For 7 crystals of four elements, the transverse speeds of sound were obtained from PET-OMat-S calculations in UPET and are collected in the following table. The values of the mean atomic mass follow from the formula of each crystal and are not computed quantities.

<table>
<tr><th>crystal</th><th>structure</th><th>mean atomic mass (u)</th><th>transverse speed of sound (km/s)</th></tr>
<tr><td>ZrInCuBi</td><td>P4/nmm</td><td>120</td><td>1.7</td></tr>
<tr><td>Ga2In2Sb3As</td><td>R3m</td><td>101</td><td>2.1</td></tr>
<tr><td>TiTaAlW</td><td>P4mm</td><td>110</td><td>2.7</td></tr>
<tr><td>Li2La2GaSi2</td><td>Cmc2_1</td><td>60</td><td>2.9</td></tr>
<tr><td>TiWSiC</td><td>Pmm2</td><td>68</td><td>3.0</td></tr>
<tr><td>HfTi2WSi4</td><td>Pm</td><td>71</td><td>3.5</td></tr>
<tr><td>YScIn2N4</td><td>Pmm2</td><td>52</td><td>3.6</td></tr>
</table>

- In most cases, the transverse speed of sound is lower where the mean atomic mass is higher.
- Contrary to this tendency, HfTi2WSi4 has a higher mean atomic mass than Li2La2GaSi2 (71 u against 60 u), while its transverse speed of sound is higher (3.5 km/s against 2.9 km/s).
- Averaged over the 3 crystals that contain silicon, the transverse speed of sound is 3.1 km/s. For the rest of the table, the average is 2.5 km/s.